# Calculated ionisation energy, band gap and electron affinity for films that contain selenium

8 films that contain selenium. Columns: ionisation energy, band gap and electron affinity. Values calculated with PBEsol, run in SIESTA. Crystal structures were relaxed with HSE06 before these calculations.

<table>
<tr><th>crystal</th><th>crystal structure</th><th>film</th><th>ionisation energy (eV)</th><th>band gap (eV)</th><th>electron affinity (eV)</th></tr>
<tr><td>MgZnSe2(110)</td><td>I-42d</td><td>4.1 Å</td><td>6.28</td><td>3.104</td><td>3.17</td></tr>
<tr><td>Zn3Hg2Se5(100)</td><td>Imm2</td><td>4.1 Å</td><td>5.77</td><td>2.143</td><td>3.63</td></tr>
<tr><td>Zn4CdTeSe4(11-20)</td><td>R3m</td><td>8.2 Å</td><td>5.56</td><td>1.726</td><td>3.83</td></tr>
<tr><td>HfCu2Se3(110)</td><td>C2/m</td><td>3.7 Å</td><td>5.54</td><td>1.138</td><td>4.41</td></tr>
<tr><td>Ag2SiSe3(010)</td><td>Cmc2_1</td><td>10.8 Å</td><td>5.28</td><td>1.181</td><td>4.10</td></tr>
<tr><td>Mg6Se5S(010)</td><td>C2/m</td><td>17.2 Å</td><td>4.86</td><td>1.140</td><td>3.72</td></tr>
<tr><td>Pb5Te3Se2(11-20)</td><td>R-3m</td><td>4.5 Å</td><td>4.79</td><td>1.375</td><td>3.41</td></tr>
<tr><td>Sr5TeSe4(001)</td><td>I4/m</td><td>6.3 Å</td><td>4.47</td><td>2.644</td><td>1.83</td></tr>
</table>

In most rows a larger electron affinity goes with a smaller band gap. MgZnSe2(110) vs Sr5TeSe4(001): the electron affinity of MgZnSe2(110) is larger (3.17 eV vs 1.83 eV), its band gap larger (3.104 eV vs 2.644 eV). Contrary to the trend.

MgZnSe2(110) has the largest band gap in the table, 3.104 eV. HfCu2Se3(110) has the smallest, 1.138 eV. Mean band gap: 2.324 eV for the 3 crystals that contain zinc, 1.496 eV for the others.